### Calculated density, elastic constant C33, Debye temperature and Young's modulus for crystals that contain lutetium

All values in the table come from PBEsol calculations in VASP 6.6.1, and they cover the density, elastic constant C33, Debye temperature and Young's modulus of 6 crystals that contain lutetium.

```
crystal            density (g/cm³)  C33 (GPa)  elastic Debye temperature (K)  Young's modulus (GPa)
RbLuS2 (R-3m)                 5.32         91                          271.1                  76.62
LuNbSi2O8 (I-4m2)             5.83        482                          633.9                 267.40
LuYScAlO6 (R3)                6.09        207                          526.7                 205.53
LuAlIn2O6 (R3)                7.53        223                          468.5                 200.38
LuMgNO (P4/mmm)               8.08        373                          579.5                 310.28
LuYO3 (P-3m1)                 8.15        194                          362.8                 141.05
```

Broadly speaking, a crystal with a higher elastic constant C33 also has a higher Debye temperature, but the pattern is not strict. Against this, LuAlIn2O6 has a higher elastic constant C33 than LuYScAlO6 (223 GPa against 207 GPa), while its Debye temperature is lower: 468.5 K against 526.7 K. Of all the crystals here, LuNbSi2O8 has the highest elastic constant C33 (482 GPa) and RbLuS2 the lowest (91 GPa).